**A comparison of Young's modulus and density across crystals of space group Cm**

For 8 crystals of space group Cm, the Young's modulus and density were calculated with PBE using the unnamed plane-wave code, and the results are gathered in the following table.

```
crystal	Young's modulus (GPa)	density (g/cm³)
Si5Sn2Pb	86.3	4.62
In2SiGeO7	133.4	5.17
Ga2SiGeO7	128.9	4.63
Ti4SN4O	68.6	2.86
Si2Ge3Sn	105.8	4.46
WMoSi2Ge2	370.1	9.18
GaAlSb2	71.3	4.70
Ca2Mg4AsN3	111.0	3.08
```

The highest Young's modulus in the table is found for WMoSi2Ge2, namely 370.1 GPa, and the lowest for Ti4SN4O, namely 68.6 GPa. On the whole, crystals with a higher density also tend to have a higher Young's modulus, although the tendency is not without exceptions. GaAlSb2 runs against this tendency: its density of 4.70 g/cm³ is higher than that of Ca2Mg4AsN3 (3.08 g/cm³), yet its Young's modulus, 71.3 GPa, is lower than the 111.0 GPa found for Ca2Mg4AsN3. The mean Young's modulus is 184.6 GPa among the 4 crystals that contain germanium and 84.3 GPa among those that do not.